Below are 10 point defects in crystals that contain indium. Their maximum shift of a host atom and outward shift of the neighbours come from calculations with PET-OMat-S, run in UPET.

| crystal | crystal structure | defect | max. shift of a host atom (Å) | mean outward shift of neighbours (Å) |
|---|---|---|---|---|
| YSc2InN4 | Pmm2 | N vacancy (site 2 of 4), cell of 31 atoms | 0.112 | −0.001 |
| AlIn4As2P3 | R3m | In-on-As antisite (site 2 of 2), cell of 30 atoms | 0.197 | 0.121 |
| InAlSb2 | Pmn2_1 | Sb-on-Al antisite, cell of 32 atoms | 0.301 | 0.251 |
| ScIn2Cu3O6 | C2/m | In vacancy, cell of 35 atoms | 0.270 | 0.248 |
| AlGaInP3 | P3m1 | In-on-Al antisite, cell of 24 atoms | 0.166 | 0.133 |
| AlIn5N6 | P3m1 | N vacancy (site 5 of 6), cell of 35 atoms | 0.106 | −0.066 |
| InBi2SbTe6 | – | Te vacancy (site 4 of 6), sheet, cell of 19 atoms | 0.287 | −0.056 |
| GaIn2SbP2 | P3m1 | P vacancy (next to 1 Ga and 3 In), cell of 23 atoms | 0.279 | −0.241 |
| MnInNi2 | Heusler | Mn vacancy, cell of 31 atoms | 0.051 | 0.047 |
| AlGa3In2N6 | Pm | Al-on-Ga antisite (site 3 of 3), cell of 24 atoms | 0.057 | −0.053 |

Put the maximum shift of a host atom column next to the outward shift of the neighbours column and no pattern appears. In this set there is no clear link between them. The Sb-on-Al antisite in InAlSb2 has the largest maximum shift of a host atom in the table, 0.301 Å. At the other end, the Mn vacancy in MnInNi2 has the smallest maximum shift of a host atom, 0.051 Å.